# Exercise: comparing densities of states near the Fermi level across crystals of space group C222

We start from a table of 7 crystals of space group C222. The columns give the densities of states near the Fermi level, which were obtained from r2SCAN+rVV10 calculations run in VASP 6.6.1. All crystal structures were first relaxed with r2SCAN, and the calculations were then done on those structures. Note the difference in kind here: the mean atomic mass comes from the formula alone, not from the calculations.

| crystal | mean atomic mass (u) | DOS within 0.2 eV of the Fermi level (states/eV per atom) |
|---|---|---|
| Ti2WGe6 | 79 | 0.29 |
| CoNiSn8 | 107 | 0.40 |
| NiCuSn8 | 107 | 0.37 |
| HfTa2Ge6 | 108 | 0.23 |
| NiPdSn8 | 111 | 0.35 |
| NiAgSn8 | 112 | 0.39 |
| NiAuSn8 | 121 | 0.37 |

Reading down the density of states near the Fermi level column, CoNiSn8 has the highest value at 0.40 states/eV per atom, and HfTa2Ge6 has the lowest at 0.23 states/eV per atom. In this set of crystals, knowing the mean atomic mass tells us little about the density of states near the Fermi level. NiCuSn8 and HfTa2Ge6 have almost equal mean atomic mass, 107 u and 108 u. Their density of states near the Fermi level, however, is quite different, 0.37 states/eV per atom for NiCuSn8 and 0.23 states/eV per atom for HfTa2Ge6.